# Longitudinal speed of sound, elastic constant C13 and elastic constant C33 computed for crystals of three elements

For 10 crystals of three elements, the table reports the longitudinal speed of sound, elastic constant C13 and elastic constant C33, computed at the PBEsol level in Quantum ESPRESSO.

| crystal | longitudinal speed of sound (km/s) | C13 (GPa) | C33 (GPa) |
|---|---|---|---|
| RbAgS (P4/nmm) | 3.136 | 21.8 | 40.7 |
| TiPbS3 (P4mm) | 3.140 | 28.7 | 22.1 |
| BaIF (P4/nmm) | 3.171 | 27.1 | 34.9 |
| Zn3CdSe4 (P-4m2) | 4.137 | 51.3 | 82.8 |
| HfMoN (P3m1) | 5.894 | 152.3 | 446.0 |
| TaMoN (P4/nmm) | 6.590 | 186.1 | 566.3 |
| LiNbO3 (P6_3) | 7.263 | 73.7 | 261.1 |
| HfTiC2 (P4/mmm) | 7.335 | 108.0 | 549.9 |
| LiPN2 (I-42d) | 9.563 | 117.1 | 203.0 |
| Al2BN3 (P3m1) | 10.731 | 96.5 | 582.8 |

Crystals with a higher elastic constant C33 tend to have a higher longitudinal speed of sound as well, although the relation is not strict. One case that departs from this is TaMoN, whose elastic constant C33 of 566.3 GPa exceeds the 203.0 GPa of LiPN2, while its longitudinal speed of sound of 6.590 km/s is lower than the 9.563 km/s of LiPN2. The 4 crystals that contain nitrogen have a mean elastic constant C33 of 449.5 GPa, compared with 165.2 GPa for the others.